## Films that contain tellurium: surface energy, band gap and ionisation energy

Listed below are 12 films that contain tellurium with their surface energy, band gap and ionisation energy. The values were calculated in SIESTA at the PBEsol level.

| crystal | crystal structure | film | surface energy (J/m²) | band gap (eV) | ionisation energy (eV) |
|---|---|---|---|---|---|
| TeSe5(100) | C2 | 5.3 Å | 0.32 | 0.435 | 5.84 |
| LiInTe2(11-20) | P3m1 | 9.0 Å | 0.25 | 1.119 | 5.49 |
| CdTe(10-10) | P3_121 | 5.2 Å | 0.17 | 0.742 | 5.40 |
| Zn3Te2Se(100) | Imm2 | 6.3 Å | 0.44 | 1.901 | 5.33 |
| InCuTeS(11-20) | R3m | 4.2 Å | 0.31 | 1.208 | 5.06 |
| GaCuTe2(11-20) | R-3m | 4.0 Å | 0.37 | 1.145 | 4.87 |
| Ge2TeS(010) | Cm | 4.0 Å | 0.29 | 0.846 | 4.81 |
| GeSn4Te5(11-20) | R-3m | 8.8 Å | 0.36 | 0.415 | 4.44 |
| GeTe(001) | rock salt | 8.5 Å | 0.34 | 0.411 | 4.40 |
| HgTe(10-10) | P3_221 | 5.2 Å | 0.63 | 0.497 | 4.28 |
| SnPb2Te2Se(10-10) | P-3m1 | 15.4 Å | 0.49 | 0.443 | 4.26 |
| PdTeSe(11-20) | P3m1 | 3.9 Å | 0.69 | 0.155 | 4.24 |

No crystal in the table had a surface energy above that of PdTeSe(11-20), which was 0.69 J/m², or below that of CdTe(10-10), which was 0.17 J/m². In most cases, a higher surface energy went with a lower ionisation energy.

One counterexample was Zn3Te2Se(100), whose surface energy of 0.44 J/m² was higher than that of Ge2TeS(010), at 0.29 J/m². Its ionisation energy, 5.33 eV, was nevertheless higher than the 4.81 eV found for Ge2TeS(010). Of the crystals in the table, 4 contain selenium. Their surface energy averaged 0.48 J/m², whereas the others averaged 0.34 J/m².